**Crystals that contain manganese compared by maximum atomic spin moment and mean nearest-neighbour distance**

The table lists the maximum atomic spin moment and mean nearest-neighbour distance of 13 crystals that contain manganese, calculated with PBEsol in VASP.

| crystal | max. spin moment of an atom (μB) | mean nearest-neighbour distance (Å) |
|---|---|---|
| MnPb4Te3S2 (C2/m) | 4.19 | 2.795 |
| MnPdBiSb (P3m1) | 3.36 | 2.730 |
| MnFe6CoPt2 (P4mm) | 2.91 | 2.477 |
| Zr3Mn8Si (P3m1) | 0.67 | 2.474 |
| MnFe3Co2 (P-3m1) | 2.54 | 2.418 |
| Mn3Cd2Fe3 (P-6m2) | 1.89 | 2.411 |
| Mn3BeSe4 (P-43m) | 4.31 | 2.357 |
| BaHfMnWO6 (F-43m) | 3.69 | 2.122 |
| BaMnO3 (P6_3cm) | 2.70 | 2.072 |
| Mn3TeO6 (R3) | 4.34 | 2.004 |
| CsNaMnH6 (F-43m) | 3.05 | 1.935 |
| Mn4ZnO8 (R-3m) | 2.45 | 1.925 |
| LiMnPO4 (P-42c) | 4.42 | 1.686 |

At the extremes of mean nearest-neighbour distance stand MnPb4Te3S2 with 2.795 Å and LiMnPO4 with 1.686 Å. No clear link between mean nearest-neighbour distance and maximum atomic spin moment appears in these values. MnFe6CoPt2 and Zr3Mn8Si have nearly the same mean nearest-neighbour distance (2.477 Å, 2.474 Å) but clearly different maximum atomic spin moments (2.91 μB, 0.67 μB). Such calculations cannot tell whether each of these crystals can be made. Some exist only on paper.